Films with (10-10) faces compared by electron affinity, minimum direct gap and ionisation energy

The table collects PBE+D3(BJ) results from CP2K for the electron affinity, minimum direct gap and ionisation energy of 12 films with (10-10) faces. We use crystal structures that were previously relaxed with PBEsol.

```
crystal            crystal structure                     film  electron affinity (eV)  minimum direct gap (eV)  ionisation energy (eV)
ZnO(10-10)                  wurtzite                    8.4 Å                     4.8                     1.06                     5.8
Al2GaInO6(10-10)               P-3m1                    8.2 Å                     4.4                     1.82                     6.2
AlGa3In2N6(10-10)               P31m                    9.9 Å                     4.2                     1.25                     5.4
Ge3Sn(10-10)                   P-3m1         10.8 Å, H-capped                     4.1                     0.30                     4.4
GaAs(10-10)                 wurtzite                    6.9 Å                     3.9                     1.17                     5.0
CdPbS2(10-10)                   R-3m                    4.6 Å                     3.7                     1.73                     5.2
ZnTe(10-10)                 wurtzite                   14.8 Å                     3.5                     1.61                     5.1
AlN(10-10)                  wurtzite                    5.4 Å                     3.2                     2.67                     5.8
Ba3ICl5(10-10)                     –   14 Å, I at the surface                     2.8                     3.63                     6.4
Ba3BrCl5(10-10)                    –  14 Å, Br at the surface                     2.4                     4.54                     6.9
BaNaBi(10-10)                  P-62m                   22.3 Å                     2.3                     0.33                     2.6
SiC(10-10)                    P6_3mc         10.7 Å, H-capped                     2.2                     2.67                     4.9
```

Ba3BrCl5(10-10) has the largest minimum direct gap in the table (4.54 eV), and Ge3Sn(10-10) has the smallest minimum direct gap (0.30 eV). The minimum direct gap and the ionisation energy follow a common tendency, with a larger minimum direct gap generally going with a higher ionisation energy.

SiC(10-10) departs from this trend: its minimum direct gap is larger than that of ZnO(10-10) (2.67 eV against 1.06 eV), yet its ionisation energy is lower (4.9 eV against 5.8 eV). Crystals that contain barium, 3 in number, reach a mean minimum direct gap of 2.83 eV, while the others reach 1.59 eV.